Surface energy and density of states near the Fermi level of films that contain platinum

We report here the surface energy and density of states near the Fermi level of 10 films that contain platinum, as calculated at the PBE level in the unnamed code.

| crystal | crystal structure | film | surface energy (J/m²) | DOS within 0.2 eV of the Fermi level (states/eV per atom) |
|---|---|---|---|---|
| NiPtSi(11-20) | P3m1 | 3.9 Å | 1.64 | 0.615 |
| PtBi2(10-10) | P31m | 11.6 Å | 0.63 | 0.411 |
| FePt(10-10) | R-3m | 5.5 Å | 1.83 | 0.996 |
| Al2Cu2Pt(001) | C2/m | 13.4 Å | 1.44 | 0.295 |
| NiPtGe2(010) | Pmn2_1 | 5.6 Å | 1.24 | 0.595 |
| CoPt(11-20) | R-3m | 4.1 Å | 2.03 | 1.517 |
| PdPtSi(10-10) | P-62m | 22.4 Å | 1.52 | 0.235 |
| Ni3Pt2(001) | C2/m | 8.4 Å | 2.09 | 1.624 |
| VPt3(111) | Cu3Au type | 6.8 Å | 1.76 | 1.294 |
| PtTeSe(11-20) | P3m1 | 9.8 Å | 0.74 | 0.383 |

The highest density of states near the Fermi level in the table is that of Ni3Pt2(001) (1.624 states/eV per atom), and the lowest is that of PdPtSi(10-10) (0.235 states/eV per atom). A higher surface energy is, on the whole, accompanied by a higher density of states near the Fermi level. This tendency is not without exceptions. PdPtSi(10-10) has a higher surface energy than PtBi2(10-10) (1.52 J/m² against 0.63 J/m²), yet its density of states near the Fermi level is lower (0.235 states/eV per atom against 0.411 states/eV per atom).